Results for crystals of three elements: density and volume per atom

Listed here are the density and volume per atom of 14 crystals of three elements, as obtained from LDA calculations run in CP2K 2026.2. The mean atomic mass is given by the formula of each crystal and was not computed.

```json
[
  {"crystal": "Hg2TeSe (I-42d)", "density (g/cm³)": 8.2, "mean atomic mass (u)": 151.9, "volume per atom (Å³)": 30.91},
  {"crystal": "CoSnPb (Ima2)", "density (g/cm³)": 11.6, "mean atomic mass (u)": 128.3, "volume per atom (Å³)": 18.30},
  {"crystal": "NaHgSb (P6_3/mmc)", "density (g/cm³)": 7.1, "mean atomic mass (u)": 115.1, "volume per atom (Å³)": 27.05},
  {"crystal": "La2Ni2I (P-6m2)", "density (g/cm³)": 7.1, "mean atomic mass (u)": 104.4, "volume per atom (Å³)": 24.34},
  {"crystal": "Zn2CdTe3 (P3m1)", "density (g/cm³)": 5.9, "mean atomic mass (u)": 104.3, "volume per atom (Å³)": 29.33},
  {"crystal": "GePbP2 (P3m1)", "density (g/cm³)": 5.4, "mean atomic mass (u)": 85.4, "volume per atom (Å³)": 26.13},
  {"crystal": "TiTeSe (P-3m1)", "density (g/cm³)": 6.0, "mean atomic mass (u)": 84.8, "volume per atom (Å³)": 23.61},
  {"crystal": "Pb2Sb2O5 (P-3m1)", "density (g/cm³)": 8.6, "mean atomic mass (u)": 82.0, "volume per atom (Å³)": 15.79},
  {"crystal": "Zn3Se2S (P-3m1)", "density (g/cm³)": 6.3, "mean atomic mass (u)": 64.4, "volume per atom (Å³)": 17.06},
  {"crystal": "Sn3P2N2 (P2_1/m)", "density (g/cm³)": 5.1, "mean atomic mass (u)": 63.7, "volume per atom (Å³)": 20.64},
  {"crystal": "Fe2SeS (Pmc2_1)", "density (g/cm³)": 7.4, "mean atomic mass (u)": 55.7, "volume per atom (Å³)": 12.46},
  {"crystal": "FeNiB2 (Pmc2_1)", "density (g/cm³)": 7.6, "mean atomic mass (u)": 34.0, "volume per atom (Å³)": 7.46},
  {"crystal": "Si8GeC (Imm2)", "density (g/cm³)": 2.9, "mean atomic mass (u)": 30.9, "volume per atom (Å³)": 17.53},
  {"crystal": "ScNiO3 (P4mm)", "density (g/cm³)": 5.0, "mean atomic mass (u)": 30.3, "volume per atom (Å³)": 10.03}
]
```

Crystals with a higher mean atomic mass mostly have a larger volume per atom as well. Compare CoSnPb with GePbP2. The mean atomic mass of CoSnPb is higher (128.3 u against 85.4 u), while its volume per atom is smaller (18.30 Å³ against 26.13 Å³), contrary to the tendency. Averaged over the 3 crystals that contain tellurium, the volume per atom is 27.95 Å³. The remaining crystals give a mean of 17.89 Å³. Of the crystals in the table, Hg2TeSe has the largest volume per atom (30.91 Å³) and FeNiB2 the smallest (7.46 Å³).